The mean nearest-neighbour distance, surface energy and density of states near the Fermi level of 9 films with (111) faces were calculated with r2SCAN in VASP 6.6.1 and are gathered in the table that follows.

```
crystal     crystal structure    film  mean nearest-neighbour distance (Å)  surface energy (J/m²)  DOS within 0.2 eV of the Fermi level (states/eV per atom)
Ni3Ge(111)         Cu3Au type   4.1 Å                                2.440                   1.77                                                      1.413
Ru(111)                   fcc  10.9 Å                                2.603                   2.49                                                      1.209
TiNi3(111)         Cu3Au type   4.1 Å                                2.409                   2.35                                                      1.155
HgPt3(111)         Cu3Au type   9.2 Å                                2.791                   1.12                                                      1.019
FeCo3(111)         Cu3Au type   6.0 Å                                2.462                   2.47                                                      0.961
TiAl3(111)         Cu3Au type   6.8 Å                                2.739                   1.20                                                      0.515
AgAu3(111)         Cu3Au type   7.0 Å                                2.903                   0.92                                                      0.464
Ga2Au(111)       antifluorite   7.0 Å                                2.613                   0.73                                                      0.388
Au(111)                   fcc  14.2 Å                                2.907                   0.87                                                      0.279
```

On the whole, the density of states near the Fermi level runs against the mean nearest-neighbour distance. Where the mean nearest-neighbour distance is larger, the density of states near the Fermi level is usually lower. Not every pair follows it, however. For HgPt3(111) the mean nearest-neighbour distance is 2.791 Å and for Ga2Au(111) it is 2.613 Å, so HgPt3(111) has the larger mean nearest-neighbour distance, but its density of states near the Fermi level of 1.019 states/eV per atom is higher than the 0.388 states/eV per atom found for Ga2Au(111).